### Calculated mean nearest-neighbour distance, net spin moment per atom and density of crystals that contain oxygen

We calculated the mean nearest-neighbour distance, net spin moment per atom and density of 12 crystals that contain oxygen with PBEsol in GPAW. The table collects the results. The column of mean atomic mass comes from the formula, not from the calculations.

```
crystal,structure,mean nearest-neighbour distance (Å),mean atomic mass (u),net moment per atom (μB),density (g/cm³)
BiVO4,P4/mmm,2.14,54.0,0.2,8.35
CuSnO2,I4mm,2.04,53.6,0.0,5.81
VSnO2,R-3m,2.10,50.4,0.5,6.26
Hf2TiVO8,Imm2,1.95,48.6,0.1,7.14
CaLa2FeO6,R-3,2.02,47.0,0.2,6.15
CoRh2O4,spinel,1.98,47.0,0.0,7.20
Sc2FeBiO6,Cm,1.94,45.1,0.5,4.42
CoSb2O6,P4_2/mnm,2.00,44.3,0.3,6.53
HfTi2MoO8,Cmmm,1.98,41.5,0.2,6.21
VO2,fluorite,2.04,27.6,0.3,5.27
TiVO4,P-42_1m,1.90,27.1,0.2,4.47
CaMgCrO4,I4mm,1.93,25.8,0.0,3.93
```

As a tendency, a larger mean nearest-neighbour distance is found together with a higher mean atomic mass. Compared with VO2, Hf2TiVO8 has the higher mean atomic mass (48.6 u against 27.6 u), yet its mean nearest-neighbour distance is smaller, at 1.95 Å against 2.04 Å. The mean nearest-neighbour distance ranges from 1.90 Å for TiVO4 to 2.14 Å for BiVO4.